Each of the 18 point defects in crystals that contain oxygen in this table has its gap between filled and empty levels and defect formation energy given, calculated with r2SCAN in VASP.

```
crystal    crystal structure                                               defect  gap between filled and empty levels (eV)  defect formation energy (eV)
La5YO9                    Cm           La vacancy (site 1 of 5), cell of 44 atoms                                      0.08                         13.41
LaYAl2O6                Imm2                          Y vacancy, cell of 39 atoms                                      0.00                         13.15
CaGa2O4               spinel                         Ca vacancy, cell of 27 atoms                                      0.46                          9.05
BeO                 P4_2/mnm                          O vacancy, cell of 31 atoms                                      5.10                          7.93
Mg5ZnO6                P-6m2            O vacancy (site 1 of 4), cell of 35 atoms                                      1.13                          7.06
BaO                rock salt                         Ba vacancy, cell of 31 atoms                                      0.00                          6.96
GaInCu2O4               Pmma                         In vacancy, cell of 31 atoms                                      0.00                          6.14
BaTi2PbO6               Amm2            O vacancy (site 2 of 4), cell of 29 atoms                                      0.40                          5.36
Ga3PO7                   R3m            O vacancy (3-fold site), cell of 32 atoms                                      3.31                          5.07
ZnCdO2                  P3m1  O vacancy (next to 1 Cd and 3 Zn), cell of 31 atoms                                      0.89                          3.66
ZnAl2O4               spinel                    Li interstitial, cell of 29 atoms                                      0.00                          3.32
HfO2                  Pca2_1                     H interstitial, cell of 25 atoms                                      0.00                          3.23
ScAsO4              I4_1/amd                     H interstitial, cell of 37 atoms                                      1.21                          1.37
Mg2ZnCdO4                 Cm    Cd-on-Zn antisite (site 2 of 2), cell of 32 atoms                                      1.89                          0.91
YScTa2O8                  P2                    Li interstitial, cell of 25 atoms                                      0.00                          0.78
KLaTi2O6              P4/mmm                    Li interstitial, cell of 41 atoms                                      0.00                          0.69
Ta2O5                     Cm          O vacancy (site 11 of 11), cell of 41 atoms                                      1.57                          0.56
LiNbO3                   R3c                    Li interstitial, cell of 41 atoms                                      0.00                         -0.57
```

Sorting by defect formation energy does not bring the gap between filled and empty levels into any clear order.